Crystals that contain hydrogen: band gap, formation energy, volume per atom and density

Below are the band gap, formation energy, volume per atom and density of 8 crystals that contain hydrogen. All values come from PBE calculations run in VASP.

| crystal | band gap (eV) | formation energy (eV/atom) | volume per atom (Å³) | density (g/cm³) |
|---|---|---|---|---|
| AlH2F (P4/mmm) | 2.01 | -1.15 | 10.63 | 1.87 |
| ZnH2SeO5 (C2/c) | 2.71 | -0.97 | 11.32 | 3.69 |
| Hf4H7O (P-43m) | 0.00 | -0.80 | 9.16 | 11.13 |
| Rb5H4Cl (I4/mmm) | 2.85 | -0.46 | 34.97 | 2.22 |
| CaGaSiH (P3m1) | 0.27 | -0.37 | 17.30 | 3.33 |
| CaGaSnH (P3m1) | 0.21 | -0.37 | 20.72 | 4.60 |
| TlH2F (P4/mmm) | 0.00 | -0.27 | 17.01 | 5.50 |
| V4HCl (P-1) | 0.00 | 0.07 | 12.06 | 5.51 |

The density and the band gap tend to move in opposite directions: a higher density usually goes with a smaller band gap. ZnH2SeO5 departs from this pattern relative to AlH2F. Its density is higher, 3.69 g/cm³ against 1.87 g/cm³, while its band gap is larger, 2.71 eV against 2.01 eV.

Calculations of this kind do not show whether all of these crystals can be made. Some exist only on paper.